The table collects the calculated distance to the site's neighbours and change in volume per atom of 15 point defects in crystals that contain sulfur, obtained with PBEsol as implemented in the unnamed plane-wave code.

\begin{tabular}{lrrrr}
\hline
crystal & crystal structure & defect & mean distance to neighbours (Å) & change in volume (\%) \\
\hline
CuInS2 & P-4m2 & 25\% Zn & 2.3409 & -3.48 \\
PbS & rock salt & 6.25\% Ir & 2.4388 & -2.57 \\
CdAg2SnSe2S2 & Fmm2 & O-doped, cell of 32 atoms & 2.2384 & -2.44 \\
HfS2 & I4\_1/amd & P-doped, cell of 24 atoms & 2.5618 & -0.70 \\
NbS & WC type & 3.7\% Se & 2.5695 & 0.52 \\
Cu2AgPS4 & I-42m & Mn-doped, cell of 32 atoms & 2.2767 & 0.69 \\
CdS & rock salt & 6.25\% Lu & 2.6816 & 0.89 \\
SnS2 & Fd-3m & I-doped, cell of 48 atoms & 3.0061 & 1.05 \\
Sn4Pb2Se3S3 & Pm & Bi-doped, cell of 24 atoms & 3.0585 & 1.45 \\
Ag2HgSnSe2S2 & C2 & Cl-doped, cell of 32 atoms & 2.9897 & 1.61 \\
In2SeS2 & I4\_1md & Po-doped, cell of 40 atoms & 2.8795 & 1.91 \\
ZnAg2SnS4 & Pmn2\_1 & Br-doped, cell of 32 atoms & 2.7717 & 2.33 \\
ThS2 & Pnma & Sb-doped, cell of 24 atoms & 3.2797 & 2.87 \\
CaS & rock salt & 6.25\% Bi & 2.9970 & 3.06 \\
Cd3Se2S & Cm & 25\% Br & 2.8422 & 4.65 \\
\hline
\end{tabular}

Values of the distance to the site's neighbours range from 2.2384 Å for O-doped CdAg2SnSe2S2 to 3.2797 Å for Sb-doped ThS2. In most cases, the distance to the site's neighbours is larger where the change in volume per atom is larger. The tendency does not hold for Cd3Se2S with 25% Br and Bi-doped Sn4Pb2Se3S3. With a change in volume per atom of 4.65 %, Cd3Se2S with 25% Br exceeds Bi-doped Sn4Pb2Se3S3 (1.45 %), but its distance to the site's neighbours, 2.8422 Å, is smaller than that of Bi-doped Sn4Pb2Se3S3, 3.0585 Å.